# Table of mean nearest-neighbour distance and density for crystals of space group P4mm

This table gives mean nearest-neighbour distance and density for 9 crystals of space group P4mm. None of these values are measured. They come from EAM calculations carried out in LAMMPS 22 Jul 2025. Keep in mind that the mean atomic mass is taken from the formula and is not an outcome of the calculations.

```
crystal      mean nearest-neighbour distance (Å)  mean atomic mass (u)  density (g/cm³)
FeCo2Ni4Pt                                 2.492                 75.45            11.10
FeNi                                       2.508                 57.27             8.41
TiCo2Pd                                    2.540                 68.04             8.24
Ni3PdPt4                                   2.580                132.85            16.61
Ti4CoNiCu2                                 2.582                 54.52             6.23
Co2Ni2PdPt3                                2.600                115.86            15.01
Ni3Pd2Pt3                                  2.606                121.77            15.09
Au5Pd3                                     2.807                163.01            16.78
Au3Pt3W2                                   2.817                192.98            19.11
```

Of all the crystals listed, Au3Pt3W2 has the largest mean nearest-neighbour distance, at 2.817 Å. The smallest value belongs to FeCo2Ni4Pt, at 2.492 Å. The mean nearest-neighbour distance and the mean atomic mass tend to go together in this table: a larger mean nearest-neighbour distance usually comes with a higher mean atomic mass. Ti4CoNiCu2 and FeCo2Ni4Pt go against this trend. Ti4CoNiCu2 has the larger mean nearest-neighbour distance of the two (2.582 Å against 2.492 Å), yet its mean atomic mass (54.52 u) is lower than that of FeCo2Ni4Pt (75.45 u). Co2Ni2PdPt3 and Ni3PdPt4 do not follow the tendency either. Although the mean nearest-neighbour distance of Co2Ni2PdPt3 is larger (2.600 Å versus 2.580 Å), Co2Ni2PdPt3 has a mean atomic mass that is lower than that of Ni3PdPt4, 115.86 u versus 132.85 u. Ni3PdPt4 and Ti4CoNiCu2 have nearly the same mean nearest-neighbour distance (2.580 Å and 2.582 Å) but clearly different mean atomic masses: 132.85 u and 54.52 u.